Below, the formation energy, density and mean nearest-neighbour distance are listed for 9 crystals of three elements. These values were obtained from calculations with r2SCAN in VASP 6.6.1.

\begin{tabular}{lrrrr}
\hline
crystal & structure & formation energy (eV/atom) & density (g/cm³) & mean nearest-neighbour distance (Å) \\
\hline
MoSnO5 & Pmc2\_1 & -1.7489 & 4.42 & 1.839 \\
CoNiO3 & R-3 & -1.2292 & 6.29 & 1.882 \\
ReW2O9 & P-3m1 & -2.0678 & 7.08 & 1.885 \\
Hf3NbN4 & Pm-3m & -1.7844 & 12.57 & 2.244 \\
HfTaC2 & Pm & -0.9926 & 13.58 & 2.256 \\
Nb3AsP2 & C2 & -0.9949 & 6.99 & 2.543 \\
Fe2Sn3Pb & Fmm2 & 0.1941 & 9.19 & 2.794 \\
Ag2Hg4Pd3 & Fmm2 & -0.0829 & 13.49 & 2.836 \\
In2Au9Sn & P-3m1 & -0.0674 & 15.75 & 2.945 \\
\hline
\end{tabular}

The density ranges from 4.42 g/cm³ for MoSnO5 to 15.75 g/cm³ for In2Au9Sn. The density and the mean nearest-neighbour distance broadly rise together: the crystals with a higher density mostly have a larger mean nearest-neighbour distance. Against this tendency, Hf3NbN4 has a higher density than Nb3AsP2 (12.57 g/cm³ against 6.99 g/cm³) and still a smaller mean nearest-neighbour distance (2.244 Å against 2.543 Å). Likewise, HfTaC2 does not follow the tendency when set beside Fe2Sn3Pb. At 13.58 g/cm³, its density is higher than the 9.19 g/cm³ of Fe2Sn3Pb, while its mean nearest-neighbour distance (2.256 Å) is smaller than that of Fe2Sn3Pb (2.794 Å).